Notes on maximum atomic spin moment, formation energy, density and volume per atom of crystals of three elements

I ran LAK calculations in VASP 6.6.1 for 8 crystals of three elements and collected their maximum atomic spin moment, formation energy, density and volume per atom in the table below.

```
crystal,structure,max. spin moment of an atom (μB),formation energy (eV/atom),density (g/cm³),volume per atom (Å³)
NbCo2Pt,Heusler,2.0,-0.245,11.5,14.6
MnAuSb,I-4m2,4.4,-0.180,8.9,23.2
MnPdSb,I-4m2,4.3,-0.398,7.3,21.3
EuAl2In2,Imm2,6.5,-0.239,5.7,25.4
Mn2TeSe,P3m1,4.5,-0.759,4.3,30.3
InCoF4,P-43m,2.6,-2.289,4.0,17.3
VClF3,cubic perovskite,1.8,-2.330,3.8,12.5
Rb2CrF6,Fm-3m,2.1,-3.048,3.8,16.4
```

On the whole, the maximum atomic spin moment is larger where the volume per atom is larger. I note Mn2TeSe against EuAl2In2 as an exception: the volume per atom is 30.3 Å³ vs. 25.4 Å³, so the volume per atom of Mn2TeSe is larger, while its maximum atomic spin moment, 4.5 μB, is smaller than the 6.5 μB I get for EuAl2In2.

Among the entries, 3 crystals contain fluorine. Their mean maximum atomic spin moment is 2.2 μB, while the others average 4.3 μB. The maximum atomic spin moment ranges from 1.8 μB for VClF3 to 6.5 μB for EuAl2In2.